Calculated effective hole mass and band gap for crystals of space group Cm

We start from a table of 13 crystals of space group Cm. The columns give the effective hole mass and band gap, which were obtained from SCAN calculations run in VASP. Keep in mind that the geometries come from an earlier relaxation with r2SCAN. The mean atomic mass listed here follows from the formula and does not depend on the calculations.

| crystal | mean atomic mass (u) | hole mass (mₑ) | band gap (eV) |
|---|---|---|---|
| ScAlN2 | 25.0 | 2.90 | 3.6 |
| Zr2Si2SO7 | 31.9 | 1.57 | 3.3 |
| Sc3Al3In2N8 | 34.8 | 0.52 | 2.3 |
| Zn2SeS | 60.4 | 0.44 | 2.1 |
| Be5HgTe6 | 84.3 | 0.28 | 1.7 |
| Ge5SnC6 | 46.2 | 0.35 | 1.6 |
| Sc3Al2InN6 | 32.3 | 0.44 | 1.6 |
| SiGe4SnC6 | 42.4 | 0.38 | 1.5 |
| AlInB2N4 | 27.4 | 0.97 | 1.3 |
| Si5SnC6 | 27.6 | 0.52 | 1.2 |
| Al3Sb2As | 66.6 | 0.21 | 1.1 |
| Zn5HgTe6 | 107.8 | 0.18 | 1.0 |
| AlIn3B2N6 | 39.8 | 0.41 | 1.0 |

Now compare effective hole mass with mean atomic mass. On the whole, the crystals with a larger effective hole mass are the ones whose mean atomic mass is lower. Compare Zn2SeS and SiGe4SnC6. Zn2SeS has the larger effective hole mass, 0.44 mₑ against 0.38 mₑ. But its mean atomic mass, 60.4 u, is higher than the 42.4 u of SiGe4SnC6. If we sort by effective hole mass, ScAlN2 comes out on top with 2.90 mₑ and Zn5HgTe6 ends up last with 0.18 mₑ.